The following values of minimum optical phonon frequency, formation energy and mean nearest-neighbour distance were obtained by calculation for 14 crystals of space group P-6m2 that contain chlorine. All calculations used PET-OMat-S as implemented in UPET.

```
crystal      min. optical phonon at Γ (cm⁻¹)  formation energy (eV/atom)  mean nearest-neighbour distance (Å)
Co4AsC2Cl                                -43                        0.13                                2.111
Mn2In2N3Cl3                               32                       -0.15                                2.221
LiVNCl                                  -167                       -0.73                                2.226
La2Mn2N3Cl3                             -132                       -0.96                                2.293
LiTaNCl                                   16                       -0.79                                2.338
KMoAsCl2                                  75                       -0.87                                2.596
KHfAsCl2                                  67                       -1.44                                2.680
KSnAsCl2                                -167                       -0.95                                2.801
Cd2AsCl                                  -35                       -0.34                                2.868
Cs2ZrPCl                                  28                       -0.87                                3.095
KBa2PCl2                                  43                       -1.77                                3.216
In3BrCl2                                  12                       -0.88                                3.249
RbBa2PCl2                                 29                       -1.77                                3.271
CsBa2PCl2                                 28                       -1.78                                3.342
```

The formation energy ranges from -1.78 eV/atom for CsBa2PCl2 to 0.13 eV/atom for Co4AsC2Cl. The data indicate that a lower formation energy is usually found alongside a larger mean nearest-neighbour distance.

Compared with La2Mn2N3Cl3, Cd2AsCl has a larger mean nearest-neighbour distance, 2.868 Å against 2.293 Å. Its formation energy, however, is higher: -0.34 eV/atom against -0.96 eV/atom. Averaged over the 3 crystals that contain barium, the formation energy is -1.77 eV/atom, against -0.71 eV/atom for the remaining crystals.

In the phonon data tabulated below, imaginary frequencies appear with a negative sign. A structure with such a frequency is not stable in this form.